**Crystals that contain vanadium: volume per atom, density and density of states near the Fermi level**

The volume per atom, density and density of states near the Fermi level of 11 crystals that contain vanadium in this table come from LDA calculations in VASP. Mean atomic mass is fixed by the formula, so it is not a result of these calculations.

\begin{tabular}{lrrrr}
\hline
crystal & volume per atom (Å³) & density (g/cm³) & mean atomic mass (u) & DOS within 0.2 eV of the Fermi level (states/eV per atom) \\
\hline
TaVCN (P4/mmm) & 9.6 & 11.1 & 64.48 & 0.53 \\
TaNbVC3 (P3m1) & 10.1 & 9.9 & 60.14 & 0.40 \\
HfNb2VN4 (P2/m) & 10.1 & 9.7 & 58.91 & 0.55 \\
Nb2VCN2 (P-3m1) & 10.0 & 7.6 & 46.13 & 0.60 \\
V3Ge (Pm-3n) & 12.7 & 7.4 & 56.36 & 1.51 \\
V2NiPtSi4 (Pm) & 13.6 & 7.1 & 58.50 & 0.47 \\
VNiSi2Ge2 (F222) & 13.2 & 6.5 & 51.84 & 0.78 \\
V5CN4 (R-3m) & 8.3 & 6.4 & 32.27 & 0.76 \\
V2N (I4\_1/amd) & 10.2 & 6.3 & 38.63 & 0.86 \\
Ti2VC2N (I4mm) & 9.1 & 5.6 & 30.78 & 0.42 \\
TiVSi4 (F222) & 12.9 & 4.5 & 35.19 & 0.32 \\
\hline
\end{tabular}

Volume per atom ranges from 8.3 Å³ for V5CN4 to 13.6 Å³ for V2NiPtSi4. Here the volume per atom says little about the mean atomic mass.